# Computed formation energy and lattice parameter c for a set of crystals of space group P-4m2 that contain sulfur

For 9 crystals of space group P-4m2 that contain sulfur, the formation energy and lattice parameter c given below were obtained from AM05 calculations performed with SIESTA. Only the mean atomic mass is taken directly from the formula rather than from the calculations.

```
crystal  formation energy (eV/atom)  c (Å)  mean atomic mass (u)
Mg2TeS                        -1.05   6.03                    52
Zn2TeS                        -0.49   5.68                    73
Cd2TeS                        -0.44   6.13                    96
Zn2SeS                        -0.70   5.50                    60
Cd2SeS                        -0.60   5.94                    84
Be2TeS                        -0.52   5.20                    44
Pb2SeS                        -0.36   6.69                   131
Mg2SeS                        -1.31   5.83                    40
Hg2SeS                        -0.35   5.95                   128
```

Of all entries, Pb2SeS shows the largest lattice parameter c, 6.69 Å, and Be2TeS the smallest, 5.20 Å. Crystals with a larger lattice parameter c tend to have a higher mean atomic mass as well. One departure from the trend involves Mg2TeS and Zn2TeS: Mg2TeS has the larger lattice parameter c of the two (6.03 Å versus 5.68 Å) but the lower mean atomic mass (52 u versus 73 u). Mg2SeS and Zn2SeS likewise do not follow the tendency. With 5.83 Å, the lattice parameter c of Mg2SeS is larger than the 5.50 Å of Zn2SeS, but its mean atomic mass (40 u) is lower than that of Zn2SeS (60 u). Despite a similar lattice parameter c, 5.94 Å for Cd2SeS and 5.95 Å for Hg2SeS, the two crystals differ considerably in mean atomic mass: 84 u and 128 u.